Below are 10 films with (110) faces that contain cobalt with their net spin moment per atom and mean nearest-neighbour distance. The values were calculated with PBE, using the unnamed code.

| crystal | crystal structure | film | net moment per atom (μB) | mean nearest-neighbour distance (Å) |
|---|---|---|---|---|
| Mn2FeCo(110) | F-43m | 4.0 Å | 2.9 | 2.37 |
| Fe3CoNi2(110) | Pmmm | 4.1 Å | 1.9 | 2.37 |
| Co(110) | fcc | 10.0 Å | 1.7 | 2.41 |
| AlFeCo2(110) | – | 8 Å, Al at the surface | 1.3 | 2.41 |
| MnFeCoNi(110) | P4mm | 8.2 Å | 2.2 | 2.41 |
| Al6Co5Ni5Cu4(110) | – | 10 Å, Cu at the surface | 0.2 | 2.44 |
| Al2CoNi(110) | P4/mmm | 8.2 Å | 0.1 | 2.44 |
| Mn4Al6Co5Ni5(110) | – | 10 Å, Mn at the surface | 0.9 | 2.45 |
| Co2Cu(110) | – | 8 Å, Cu at the surface | 1.1 | 2.46 |
| Ti2MnCo(110) | P4/mmm | 8.4 Å | 0.3 | 2.50 |

As a tendency, a larger mean nearest-neighbour distance goes with a smaller net spin moment per atom. An exception is Co2Cu(110): its mean nearest-neighbour distance is larger than that of Al6Co5Ni5Cu4(110) (2.46 Å against 2.44 Å), yet its net spin moment per atom is larger (1.1 μB against 0.2 μB).